# Substitution energy, distance to the site's neighbours, change in volume per atom and density of states near the Fermi level across nitrogen-doped crystals

Let's look at 12 nitrogen-doped crystals. We use VASP with r2SCAN to calculate their substitution energy, distance to the site's neighbours, change in volume per atom and density of states near the Fermi level, and the table sums them up.

\begin{tabular}{lrrrrrr}
\hline
crystal & crystal structure & defect & substitution energy (eV) & mean distance to neighbours (Å) & change in volume (\%) & DOS within 0.4 eV of the Fermi level (states/eV per atom) \\
\hline
Si4GeC3 & Pmm2 & N-doped, cell of 32 atoms & -1.216 & 2.026 & -0.156 & 0.1 \\
Hf3TiC4 & Pm-3m & N-doped, cell of 32 atoms & -2.281 & 2.293 & -0.387 & 0.1 \\
Si4Ge2SnC3 & P3m1 & N-doped, cell of 30 atoms & -0.223 & 1.822 & -0.149 & 0.2 \\
KNb4O5F & P4/mmm & N-doped, cell of 33 atoms & 2.478 & 2.047 & -0.075 & 0.2 \\
Ta2C & CdI2 type & N-doped, cell of 27 atoms & -0.867 & 2.194 & -0.359 & 0.3 \\
Sr2Sc2As2C & P-6m2 & N-doped, cell of 28 atoms & -2.657 & 2.289 & -0.777 & 0.3 \\
SrPd3O4 & Pm-3n & N-doped, cell of 32 atoms & 3.219 & 1.988 & -0.011 & 0.3 \\
TiMoC2 & R-3m & N-doped, cell of 28 atoms & -1.340 & 2.221 & -0.105 & 0.3 \\
Nb2C & Pnma & N-doped, cell of 24 atoms & -1.351 & 2.186 & -0.555 & 0.3 \\
Nb2InC & P6\_3/mmc & N-doped, cell of 32 atoms & -0.652 & 2.184 & -0.396 & 0.4 \\
Cr23C6 & Fm-3m & N-doped, cell of 29 atoms & -0.337 & 2.080 & -0.224 & 0.8 \\
PaSO & half-Heusler & N-doped, cell of 24 atoms & -3.284 & 2.245 & -1.693 & 1.2 \\
\hline
\end{tabular}

Of all these crystals, N-doped PaSO shows the smallest change in volume per atom at -1.693 %, while N-doped SrPd3O4 reaches -0.011 %, the largest change in volume per atom here. When the substitution energy goes up, the change in volume per atom mostly goes up with it. Compare N-doped Nb2InC with N-doped TiMoC2. With -0.652 eV against -1.340 eV, N-doped Nb2InC has the higher substitution energy, yet its change in volume per atom of -0.396 % comes out smaller than the -0.105 % we find for N-doped TiMoC2. We treat all defects as neutral, and we take their energies for atoms exchanged with the pure elements.